The table below lists the density, Fermi velocity, volume per atom and formation energy of 6 crystals that contain zinc, calculated with PW91 in GPAW.

\begin{tabular}{lrrrr}
\hline
crystal & density (g/cm³) & mean Fermi velocity (×10⁵ m/s) & volume per atom (Å³) & formation energy (eV/atom) \\
\hline
ZnSe (rock salt) & 6.2 & 4.82 & 19.25 & -0.419 \\
ZnCd (WC type) & 7.7 & 12.29 & 19.11 & 0.092 \\
ScZn2Ni (Heusler) & 6.6 & 4.87 & 14.77 & -0.326 \\
Zn2NiAu (Heusler) & 11.3 & 8.12 & 14.20 & -0.178 \\
TiZn2Ni (Heusler) & 7.3 & 2.80 & 13.52 & -0.222 \\
LiZn2Ni (Heusler) & 6.4 & 7.97 & 12.70 & -0.256 \\
\hline
\end{tabular}

As a general tendency, rather than a rule, the crystals with a higher formation energy are also those with a higher density. ZnCd departs from this tendency: its formation energy is higher than that of Zn2NiAu (0.092 eV/atom against -0.178 eV/atom), yet its density is lower (7.7 g/cm³ against 11.3 g/cm³). The highest formation energy in the table belongs to ZnCd, at 0.092 eV/atom, while the lowest is that of ZnSe, at -0.419 eV/atom.